Calculated density, net spin moment per atom and formation energy for crystals of space group I4mm that contain germanium

I ran PBEsol calculations in VASP for 6 crystals of space group I4mm that contain germanium and collected their density, net spin moment per atom and formation energy in the table below.

| crystal | density (g/cm³) | net moment per atom (μB) | formation energy (eV/atom) |
|---|---|---|---|
| EuPdGe3 | 8.1 | 1.4 | −0.6624 |
| EuNiGe3 | 8.0 | 1.3 | −0.6203 |
| NdIrGe3 | 9.6 | 0.7 | −0.7176 |
| EuIn2SiGe | 6.9 | 1.4 | −0.2214 |
| EuPtGe3 | 9.6 | 1.3 | −0.7241 |
| EuIrGe3 | 9.7 | 1.3 | −0.6671 |

In general, a higher formation energy goes with a lower density in this set, with some exceptions. I find that EuIrGe3 and EuPtGe3 break the tendency. EuIrGe3 has the higher formation energy (−0.6671 eV/atom to −0.7241 eV/atom), while its density, 9.7 g/cm³, is higher than that of EuPtGe3, 9.6 g/cm³. In EuNiGe3 8.0 g/cm³, EuPdGe3 8.1 g/cm³, EuPtGe3 9.6 g/cm³, where a single element is replaced by the next one down its group each time, the density increases throughout. No crystal in the table exceeds EuIrGe3 in density (9.7 g/cm³), and none falls below EuIn2SiGe (6.9 g/cm³).